Point defects in crystals that contain oxygen: maximum gap near the Fermi level and distance to the site's neighbours

This table holds 9 point defects in crystals that contain oxygen. The maximum gap near the Fermi level and distance to the site's neighbours shown for each were calculated with PBE in VASP.

```
crystal    crystal structure                      defect  max. gap near the Fermi level (eV)  mean distance to neighbours (Å)
MgZn5O6                 P31m  Ga-doped, cell of 36 atoms                                1.01                            1.908
TaSbO5                  Amm2   V-doped, cell of 28 atoms                                1.10                            1.944
ZrHfTi2O8                 Pm   N-doped, cell of 24 atoms                                1.93                            1.974
Sr2LaFeO6                R-3   K-doped, cell of 30 atoms                                0.59                            2.854
BaZrO3                I4/mcm                    16.7% Cl                                2.72                            2.602
MgZnO2                 P-6m2   N-doped, cell of 32 atoms                                0.74                            2.074
Li2PdO2                 Immm                       10% N                                0.45                            2.057
HfSiO4                  Cmmm   Y-doped, cell of 24 atoms                                2.14                            2.199
HfTiO4                 I-4m2  Ta-doped, cell of 30 atoms                                2.66                            2.009
```

The distance to the site's neighbours and maximum gap near the Fermi level columns show no clear relation to each other. Of all entries, K-doped Sr2LaFeO6 has the largest distance to the site's neighbours, at 2.854 Å, and Ga-doped MgZn5O6 the smallest, at 1.908 Å.